**Computed maximum shift of a host atom and defect formation energy for point defects in crystals that contain palladium**

The table lists the maximum shift of a host atom and defect formation energy of 7 point defects in crystals that contain palladium. All values were calculated with PET-OMat-S in UPET.

| crystal | crystal structure | defect | max. shift of a host atom (Å) | defect formation energy (eV) |
|---|---|---|---|---|
| Pd | fcc | H interstitial, cell of 28 atoms | 0.02 | -0.14 |
| SrPd3O4 | Pm-3n | Sr vacancy, cell of 31 atoms | 0.06 | 6.38 |
| PdTe2 | Pa-3 | Pd-on-Te antisite, cell of 24 atoms | 0.39 | 1.57 |
| PdSi | Pnma | Si-on-Pd antisite, cell of 32 atoms | 0.12 | 1.55 |
| LaPd3 | Cu3Au type | La vacancy, cell of 31 atoms | 0.08 | 1.66 |
| Ni3Pd2 | I4/mmm | Ni vacancy (next to 4 Ni and 8 Pd), cell of 24 atoms | 0.04 | 1.08 |
| PdPtSi2 | Pmn2_1 | Pd-on-Pt antisite, cell of 32 atoms | 0.04 | 0.31 |

Of all entries, the Pd-on-Te antisite in PdTe2 has the largest maximum shift of a host atom (0.39 Å) and the H interstitial in Pd the smallest maximum shift of a host atom (0.02 Å). On the whole, the defect formation energy and the maximum shift of a host atom rise together, though not in every case. Compare the Sr vacancy in SrPd3O4 and the Pd-on-Te antisite in PdTe2. The defect formation energy is 6.38 eV for the Sr vacancy in SrPd3O4 and 1.57 eV for the Pd-on-Te antisite in PdTe2, so the Sr vacancy in SrPd3O4 has the higher defect formation energy. Still, its maximum shift of a host atom of 0.06 Å is smaller than the 0.39 Å of the Pd-on-Te antisite in PdTe2. The Pd-on-Te antisite in PdTe2 and the Si-on-Pd antisite in PdSi are almost level in defect formation energy, at 1.57 eV and 1.55 eV. In maximum shift of a host atom they are well apart, at 0.39 Å and 0.12 Å.